For 16 crystals of two elements, the table gives the formation energy, density and mean nearest-neighbour distance. These are calculated values, obtained with PET-MAD-S 1.6 in UPET. Keep in mind that the mean atomic mass is simply worked out from the formula and is not an output of the calculations.

```
crystal           formation energy (eV/atom)  density (g/cm³)  mean nearest-neighbour distance (Å)  mean atomic mass (u)
Li7Mg (Im-3m)                         -0.011             0.72                                3.016                     9
Mg3Al (P6_3/mmc)                      -0.006             2.03                                3.031                    25
BaSi2 (P6/mmm)                        -0.411             4.28                                2.759                    64
SiGe3 (P3m1)                           0.014             4.61                                2.422                    61
LaSi2 (I4_1/amd)                      -0.703             5.02                                2.620                    65
SiSn3 (R3m)                            0.126             5.09                                2.673                    96
HfAl3 (I4/mmm)                        -0.418             6.32                                2.777                    65
Zn2Be (Amm2)                           0.122             6.37                                2.479                    47
Sn2Sb (P2)                             0.136             7.08                                3.062                   120
In7Sb (P-6m2)                          0.039             7.23                                3.333                   116
Nb3In (Pm-3n)                         -0.060             8.68                                2.738                    98
PbTe (CsCl type)                      -0.252             8.73                                3.459                   167
AlAg8 (I4/mmm)                        -0.001             9.57                                2.860                    99
Ru3Mo5 (C2/m)                          0.122            10.93                                2.597                    98
AuPd (R-3m)                           -0.050            15.45                                2.824                   152
WN (NiAs type)                        -0.281            16.38                                2.182                    99
```

Crystals with a higher density tend to have a higher mean atomic mass as well, though the trend has exceptions. The trend does not hold for Ru3Mo5 compared with Sn2Sb. Although Ru3Mo5 has the higher density, 10.93 g/cm³ against 7.08 g/cm³, its mean atomic mass of 98 u is lower than the 120 u of Sn2Sb. For Sn2Sb against Ru3Mo5, the heavier atoms are outweighed by the larger volume per atom: 28.078 Å³ for Sn2Sb and 14.872 Å³ for Ru3Mo5. Since density is mean atomic mass divided by volume per atom, Sn2Sb is the less dense crystal. A similar density does not guarantee a similar mean atomic mass. Compare Nb3In (8.68 g/cm³, 98 u) with PbTe (8.73 g/cm³, 167 u). At 16.38 g/cm³, WN tops the table in density, while Li7Mg sits at the bottom with 0.72 g/cm³.